For 20 crystals that contain zinc, the elastic constant C44 and longitudinal speed of sound were computed at the Stillinger-Weber level with LAMMPS. The table gives the results.

```
crystal               C44 (GPa)  longitudinal speed of sound (km/s)
Zn5Te2SeS2 (R3m)             27                                 5.3
Zn5CdSe2S4 (P3m1)            31                                 5.2
ZnS (P6_3mc)                 21                                 5.2
Zn4TeSeS2 (I-42m)            42                                 5.1
Zn3Cd5SeS7 (R3m)             34                                 5.1
Zn5Te2SeS2 (I-4m2)           36                                 5.1
Zn2Cd4SeS5 (P3m1)            33                                 5.0
Zn2CdHgS4 (R3m)              26                                 4.8
Zn5HgS6 (P3m1)               21                                 4.7
Zn3Cd3TeSe3S2 (P31m)         31                                 4.6
ZnCd2HgS4 (P-4m2)            33                                 4.5
ZnSe (wurtzite)              25                                 4.3
Zn6Te5Se (P31m)              21                                 4.0
Zn3Hg3TeSe2S3 (P31m)         24                                 4.0
Zn3Hg3TeSe3S2 (P31m)         24                                 3.9
Zn2Cd2Te3Se (P3m1)           22                                 3.8
ZnTe (R3m)                   18                                 3.7
Zn2CdTe3 (P3m1)              17                                 3.7
Zn2HgTe3 (I-4m2)             20                                 3.3
Zn3Hg2Te5 (I-4m2)            19                                 3.3
```

As the elastic constant C44 grows, the longitudinal speed of sound tends to grow with it, though not in every case. ZnCd2HgS4 and ZnS go against this tendency. ZnCd2HgS4 has the higher elastic constant C44 (33 GPa against 21 GPa), yet its longitudinal speed of sound, 4.5 km/s, is lower than that of ZnS, 5.2 km/s. The 13 crystals that contain sulfur have a mean elastic constant C44 of 29 GPa, the others one of 20 GPa. Of all entries, Zn4TeSeS2 has the highest elastic constant C44, 42 GPa, and Zn2CdTe3 the lowest, 17 GPa. These results say nothing about whether every crystal here can be made. Some of them exist only on paper.